### Point defects in crystals that contain antimony, with calculated distance to the site's neighbours and change in volume per atom

Below are 13 point defects in crystals that contain antimony. For each, the table gives distance to the site's neighbours and change in volume per atom as calculated with PET-OMat-S in UPET.

\begin{tabular}{lrrrr}
\hline
crystal & crystal structure & defect & mean distance to neighbours (Å) & change in volume (\%) \\
\hline
Cu3SbS4 & I-42m & As-doped, cell of 32 atoms & 2.336 & -1.536 \\
Al2Ga2InSb5 & R3m & Ge-doped, cell of 30 atoms & 2.586 & -1.492 \\
ZnSb & Pbca & Ge-doped, cell of 32 atoms & 2.594 & -1.227 \\
Ga3In2Sb4As & Cm & 25\% Ge & 2.670 & -0.935 \\
Sb & C2/m & 3.12\% Ge, +0.75\% biaxial strain in the (11-20) plane & 3.074 & -0.694 \\
GaInSbP & R3m & Ti-doped, cell of 28 atoms & 2.568 & -0.454 \\
SrMg2Sb2 & P-3m1 & Cd-doped, cell of 30 atoms & 2.944 & 0.143 \\
AlSb & wurtzite & Ti-doped, cell of 36 atoms & 2.720 & 0.464 \\
InAlSb2 & R3m & Pb-doped, cell of 28 atoms & 2.960 & 1.171 \\
K2NbSbO6 & Amm2 & 16.7\% N & 2.058 & 1.645 \\
Ga4Sb3P & P-43m & 16.7\% Te & 2.785 & 1.674 \\
Al3GaSb2P2 & P-4m2 & Sn-doped, cell of 32 atoms & 2.620 & 2.474 \\
V3Sb3N8 & R3 & Ge-doped, cell of 28 atoms & 2.386 & 8.315 \\
\hline
\end{tabular}

The distance to the site's neighbours of Sb with 3.12% Ge is 3.074 Å, the largest here. The distance to the site's neighbours of K2NbSbO6 with 16.7% N is 2.058 Å, the smallest here. The change in volume per atom does not follow the distance to the site's neighbours in any clear way in these data. Similar distance to the site's neighbours does not mean similar change in volume per atom here. Ge-doped Al2Ga2InSb5 and Sn-doped Al3GaSb2P2 have 2.586 Å and 2.620 Å, but -1.492 % and 2.474 %.